We calculated the formation energy and mean nearest-neighbour distance of 11 crystals that contain aluminium with PET-OMat-S, using UPET, and collected the results in this table. The mean atomic mass isn't a calculated result. It follows directly from the formula.

| crystal | mean atomic mass (u) | formation energy (eV/atom) | mean nearest-neighbour distance (Å) |
|---|---|---|---|
| YAlN2 (R-3m) | 36 | −1.3003 | 2.2165 |
| Al4CoNi3 (P4/mmm) | 43 | −0.6328 | 2.4915 |
| AlCuRh (Pmmm) | 64 | −0.3087 | 2.4956 |
| Al2CoIr (Pmma) | 76 | −0.5825 | 2.5291 |
| Al3Ni2Pt (P4/mmm) | 66 | −0.7440 | 2.5329 |
| AlGaSbAs (Cm) | 73 | −0.2551 | 2.5406 |
| Al3NiCuPt (Amm2) | 66 | −0.6116 | 2.5489 |
| AlPt (R-3m) | 111 | −0.7684 | 2.6357 |
| Nb6AlSn (Pm-3) | 88 | −0.1720 | 2.6497 |
| Al6Ni (R-3m) | 32 | −0.1271 | 2.6793 |
| Al2In3Sb5 (R3m) | 101 | −0.1079 | 2.7734 |

The mean nearest-neighbour distance and the formation energy mostly move together, so a larger mean nearest-neighbour distance usually means a higher formation energy. Compare AlPt with AlCuRh. Although the mean nearest-neighbour distance of AlPt is larger (2.6357 Å against 2.4956 Å), its formation energy is lower, at −0.7684 eV/atom against −0.3087 eV/atom. Among these, Al2In3Sb5 has the largest mean nearest-neighbour distance (2.7734 Å) and YAlN2 has the smallest mean nearest-neighbour distance (2.2165 Å).